**Density and mean nearest-neighbour distance across crystals of four elements**

For 13 crystals of four elements, the density and mean nearest-neighbour distance were calculated with SevenNet-l3i5. The calculations were run in SevenNet, and the results are collected in the table below. The mean atomic mass is determined by the formula and does not depend on the calculations. The calculations leave open whether all of these crystals can be made. Some exist only on paper.

```
crystal,structure,density (g/cm³),mean nearest-neighbour distance (Å),mean atomic mass (u)
Al6Sb3As2P,Cm,3.702,2.503,59
RbScCuN2,P-4m2,3.850,2.295,44
Na2Zn2SbP,P4mm,4.164,2.745,55
Rb3KHg2O4,Amm2,4.980,2.309,76
MgZn2SnO4,P1,5.072,2.019,42
Zn2Cd2Te3Se,R3m,5.428,2.689,102
ZrHfAl4C5,R3m,5.476,2.092,40
Sn3PbSeS3,Pm-3m,5.876,2.966,92
Sr2HfTiO6,P4/mmm,6.241,2.163,50
Al3CoNiPt,P4mm,8.473,2.500,66
Zr2HfTaMo2,Imm2,10.378,2.860,122
PdPtSiGe,Pmn2_1,10.382,2.482,101
Hf2NbMoN4,I-4m2,11.021,2.209,75
```

The mean nearest-neighbour distance ranges from 2.019 Å for MgZn2SnO4 to 2.966 Å for Sn3PbSeS3. Crystals with a higher mean atomic mass tend to have a larger mean nearest-neighbour distance as well. The tendency does not hold for Rb3KHg2O4 and Na2Zn2SbP. Of the two, Rb3KHg2O4 has the higher mean atomic mass, at 76 u compared with 55 u. Its mean nearest-neighbour distance, however, is smaller: 2.309 Å compared with 2.745 Å.